### Crystals of three elements, phonon-limited electron mobility at 300 K and minimum direct gap

Listed below are the phonon-limited electron mobility at 300 K and minimum direct gap of 13 crystals of three elements, as calculated with r2SCAN in VASP 6.6.1. For the mobility, the bands were fitted to HSE06 in VASP, and the electron–phonon couplings come from a GGA in Quantum ESPRESSO.

\begin{tabular}{lrrr}
\hline
crystal & structure & electron mobility at 300 K (cm²/(V s)) & minimum direct gap (eV) \\
\hline
ZrIrAs & half-Heusler & 1747.3 & 0.65 \\
Be2TeSe & P-4m2 & 545.5 & 2.28 \\
TaGaPt & half-Heusler & 541.9 & 1.27 \\
MgZnSe2 & P-4m2 & 440.9 & 2.44 \\
TiAlAu & half-Heusler & 235.8 & 1.02 \\
ZrSeO & P4/nmm & 203.7 & 1.01 \\
SrAl2C2 & P-3m1 & 180.5 & 1.69 \\
ZrSnO4 & Cmmm & 177.6 & 2.81 \\
SrZn2P2 & P-3m1 & 117.5 & 1.27 \\
AsNO & Cc & 95.3 & 3.76 \\
Sr2CaSe3 & P-3m1 & 54.9 & 3.28 \\
AlPS4 & I-4 & 37.8 & 3.04 \\
ZrZnN2 & P3m1 & 12.4 & 3.10 \\
\hline
\end{tabular}

In most cases, the crystal with the higher phonon-limited electron mobility at 300 K has the smaller minimum direct gap. Be2TeSe and ZrSeO go against this tendency. With a phonon-limited electron mobility at 300 K of 545.5 cm²/(V s), Be2TeSe is above ZrSeO (203.7 cm²/(V s)), while the minimum direct gap of Be2TeSe, 2.28 eV, is larger than that of ZrSeO, 1.01 eV. ZrIrAs has the highest phonon-limited electron mobility at 300 K of all entries (1747.3 cm²/(V s)), while ZrZnN2 has the lowest (12.4 cm²/(V s)).